Crystals of space group C2 that contain carbon: formation energies

Table of formation energies for 10 crystals of space group C2 that contain carbon. The calculations were done in GPAW 26.7.0 with PBE. The mean atomic mass doesn't depend on the calculations at all. It follows from the formula.

| crystal | formation energy (eV/atom) | mean atomic mass (u) |
|---|---|---|
| Si3CO8 | -2.19 | 19 |
| Si3C | 0.39 | 24 |
| Si3Pb2C5 | 0.48 | 56 |
| Ge3Pb2C5 | 0.83 | 69 |
| TaNbC2 | -0.14 | 74 |
| Ta3Nb3C5N | -0.34 | 75 |
| Ta3Nb3C4N2 | -0.52 | 75 |
| TaNbCN | -0.73 | 75 |
| ZrHf2CN2 | -1.52 | 81 |
| Sn3Pb2C5 | 1.00 | 83 |

We see no clear connection between mean atomic mass and formation energy for these crystals. Mean formation energy: 0.77 eV/atom for the 3 crystals that contain lead, -0.72 eV/atom for all others. Of all crystals in the table, Sn3Pb2C5 has the highest formation energy (1.00 eV/atom) and Si3CO8 the lowest formation energy (-2.19 eV/atom).